The table lists distance to the site's neighbours and density of states near the Fermi level for 6 point defects in crystals that contain molybdenum. All values were calculated at the BEEF-vdW level with VASP.

| crystal | crystal structure | defect | mean distance to neighbours (Å) | DOS within 0.4 eV of the Fermi level (states/eV per atom) |
|---|---|---|---|---|
| TiNb2Mo3 | P4/mmm | Hf-doped, cell of 24 atoms | 2.8269 | 1.156 |
| Mo | bcc | Ti-doped, cell of 32 atoms | 2.7544 | 0.651 |
| Mo3B2 | P4/mbm | Nb-doped, cell of 30 atoms | 2.6515 | 0.540 |
| MoB2 | P6/mmm | 25% Nb | 2.4269 | 0.459 |
| Mo2C | Pbcn | 25% Si | 2.3678 | 0.653 |
| MoN | P6_3/mmc | Fe-doped, cell of 32 atoms | 2.1776 | 0.437 |

The density of states near the Fermi level tends to follow the distance to the site's neighbours. Higher values of one mostly come with higher values of the other. An example against the trend: Nb-doped Mo3B2 has a distance to the site's neighbours of 2.6515 Å, Mo2C with 25% Si one of 2.3678 Å. The density of states near the Fermi level of Nb-doped Mo3B2 is 0.540 states/eV per atom, which is lower than 0.653 states/eV per atom for Mo2C with 25% Si.